The calculations covered 13 crystals that contain hydrogen. They were done in UPET with PET-OMAD-S. The table records the shear modulus, density and mean nearest-neighbour distance for each.

| crystal | structure | shear modulus (GPa) | density (g/cm³) | mean nearest-neighbour distance (Å) |
|---|---|---|---|---|
| CsK3H4 | Pm-3m | 8 | 2.13 | 2.9143 |
| K4H3F | Pm-3m | 12 | 1.77 | 2.7534 |
| Na4H3Cl | Pm-3m | 16 | 1.56 | 2.5897 |
| NaH | rock salt | 18 | 1.45 | 2.3978 |
| Na4HF3 | Pm-3m | 30 | 2.44 | 2.3363 |
| Na3LiH4 | Pm-3m | 19 | 1.33 | 2.3198 |
| CaH2 | fluorite | 33 | 1.83 | 2.3156 |
| MgTlH3 | cubic perovskite | 22 | 6.13 | 2.1519 |
| HfH2 | I4/mmm | 31 | 11.78 | 2.0305 |
| AlGaH6 | Imma | 28 | 1.77 | 1.7339 |
| Mg2FeH6 | Fm-3m | 62 | 2.89 | 1.7047 |
| YHO2 | Pmn2_1 | 60 | 4.50 | 1.4627 |
| LuHO2 | Pmn2_1 | 60 | 7.96 | 1.4464 |

We saw a tendency in the table. Where the mean nearest-neighbour distance was larger, the shear modulus was mostly lower. Compare CaH2 with AlGaH6. The mean nearest-neighbour distance of CaH2 was 2.3156 Å, that of AlGaH6 was 1.7339 Å. The shear modulus came to 33 GPa and 28 GPa. So the shear modulus of CaH2 was higher, against the tendency. Compare AlGaH6 with Mg2FeH6. Their mean nearest-neighbour distance values were close, 1.7339 Å and 1.7047 Å. Their shear modulus values, 28 GPa and 62 GPa, were clearly apart. The shear modulus was highest for Mg2FeH6 (62 GPa) and lowest for CsK3H4 (8 GPa).